# Formation energy and volume per atom, calculated for crystals of space group C222

This table holds calculated formation energy and volume per atom for 12 crystals of space group C222. The method was PBEsol, and the program was CP2K.

| crystal | formation energy (eV/atom) | volume per atom (Å³) |
|---|---|---|
| CdHg2Te3 | -0.20 | 35.398 |
| AlSi2Se6 | -0.14 | 32.846 |
| CdHg2Se3 | -0.31 | 29.268 |
| AuPdSn8 | -0.15 | 25.625 |
| CdHg2S3 | -0.36 | 25.557 |
| HfTi2O6 | -3.07 | 20.893 |
| Ti3Pt3SiGe2 | -0.93 | 17.227 |
| Ti2TaGe6 | -0.41 | 16.002 |
| Al8Cu3Ru | -0.23 | 14.991 |
| Ti2NbVSi8 | -0.65 | 13.692 |
| Ti2VWSi8 | -0.59 | 13.370 |
| Hf3TiO8 | -3.53 | 13.101 |

Volume per atom ranges from 13.101 Å³ for Hf3TiO8 to 35.398 Å³ for CdHg2Te3. Volume per atom and formation energy tend to rise together in this table. An exception is HfTi2O6. Its volume per atom, 20.893 Å³, is larger than that of Al8Cu3Ru, 14.991 Å³, but its formation energy, -3.07 eV/atom, is lower than the -0.23 eV/atom of Al8Cu3Ru. Split by whether they contain titanium, the crystals give mean volumes per atom of 15.714 Å³ for the 6 that do and 27.281 Å³ for the others.